For 8 crystals that contain oxygen, the minimum direct gap and effective electron mass were calculated with LDA using GPAW 26.7.0 and are given below. Prior relaxation of the structures used PBEsol. Mean atomic masses follow from the composition and are not outputs of the calculations.

\begin{tabular}{lrrrr}
\hline
crystal & structure & mean atomic mass (u) & minimum direct gap (eV) & electron mass (mₑ) \\
\hline
AlGa2InO6 & Cm & 38 & 1.928 & 0.2 \\
ScInO3 & R3m & 42 & 2.225 & 0.3 \\
BaGa2O4 & Cc & 49 & 2.956 & 0.4 \\
LiBiO3 & R3c & 53 & 0.915 & 0.5 \\
KScO2 & I4\_1/amd & 29 & 2.534 & 0.8 \\
Hf2SiGeO8 & I-4 & 49 & 4.576 & 1.2 \\
ScAlO3 & R32 & 24 & 4.416 & 1.8 \\
ScTaO4 & P2\_1 & 48 & 3.109 & 1.9 \\
\hline
\end{tabular}

At the extremes of effective electron mass lie ScTaO4, with 1.9 mₑ, and AlGa2InO6, with 0.2 mₑ. In most cases, the minimum direct gap is larger where the effective electron mass is larger. LiBiO3 departs from this trend: its effective electron mass of 0.5 mₑ exceeds the 0.3 mₑ of ScInO3, yet its minimum direct gap of 0.915 eV is smaller than the 2.225 eV of ScInO3.